For 11 crystals that contain silicon, the density, formation energy and volume per atom were calculated with PBE in SIESTA 5.4.2 and are given in the table.

```
crystal,density (g/cm³),formation energy (eV/atom),volume per atom (Å³)
NiPt3Si4 (I4mm),11.1,-0.537,14.2
TiWSi2 (Pmm2),8.1,-0.307,14.8
CoRuSi2 (P2_1),7.3,-0.564,12.3
Ni2SiGe (P2_1/m),6.9,-0.371,13.1
Zr3HfSi4 (Pmmm),6.4,-0.549,18.2
HfSi2SnO8 (Cmmm),6.4,-2.349,10.5
HfTi3Si3Ge (Pm),6.2,-0.727,16.0
CoSi2 (Cmce),5.0,-0.406,12.6
Si2Sn (P3m1),3.8,0.158,25.6
Si8GeSn3 (Cm),3.7,0.136,24.6
Li5LaSi4 (P4/m),2.7,-0.137,17.7
```

The tendency is clear but not strict: a larger volume per atom usually means a higher formation energy. HfTi3Si3Ge and CoSi2 do not fit. The volume per atom is larger for HfTi3Si3Ge (16.0 Å³ against 12.6 Å³), while the formation energy of HfTi3Si3Ge is lower (-0.727 eV/atom against -0.406 eV/atom). The mean formation energy is -1.208 eV/atom among the 3 crystals that contain hafnium and -0.254 eV/atom among the rest.